# Calculated band gaps of crystals of space group R-3m that contain oxygen

The following table contains the band gaps of 8 crystals of space group R-3m that contain oxygen. None of the values are measured. They were obtained from calculations with HSEsol in VASP. Before these calculations, the structures had been relaxed with PBE. The column for mean atomic mass comes from the chemical formula alone and not from the calculations.

```
crystal     mean atomic mass (u)  band gap (eV)
ScAgO2                      46.2           3.47
Li2MgMn3O8                  23.6           3.32
NaInO2                      42.5           2.09
AgBiO2                      87.2           1.84
InAgO2                      63.7           1.41
CuRhO2                      49.6           2.16
AlAgO2                      41.7           2.70
Na2MgMn3O8                  25.9           2.88
```

- A higher mean atomic mass usually goes together with a smaller band gap in this table.
- The comparison of ScAgO2 with AlAgO2 runs against this pattern. Although ScAgO2 has a higher mean atomic mass (46.2 u versus 41.7 u), its band gap of 3.47 eV is larger than that of AlAgO2 (2.70 eV).
- Among the crystals in the table, ScAgO2 has the largest band gap, at 3.47 eV, and InAgO2 the smallest, at 1.41 eV.